We compute the volume per atom and density of states near the Fermi level of 9 crystals that contain nitrogen with vdW-DF-cx, using SIESTA, and collect the results in the table below.

```
crystal          volume per atom (Å³)  DOS within 0.2 eV of the Fermi level (states/eV per atom)
HgSe3N (C2/m)                    21.9                                                       0.35
ZrHfN (Cmmm)                     15.6                                                       0.47
Hf3TiN4 (R-3m)                   11.1                                                       0.31
HfTa3N4 (C2/m)                   11.0                                                       0.31
HfW3N4 (C2/m)                    10.5                                                       0.38
WMoN2 (Pmm2)                     10.1                                                       0.52
MoN (NiAs type)                   9.9                                                       0.47
CrMoN2 (Pmm2)                     9.0                                                       0.62
VN (rock salt)                    8.6                                                       0.83
```

A higher density of states near the Fermi level mostly goes with a smaller volume per atom in this set. Compared with HfTa3N4, ZrHfN has a higher density of states near the Fermi level (0.47 states/eV per atom against 0.31 states/eV per atom), yet a larger volume per atom (15.6 Å³ against 11.0 Å³), contrary to the trend. The volume per atom ranges from 8.6 Å³ for VN to 21.9 Å³ for HgSe3N.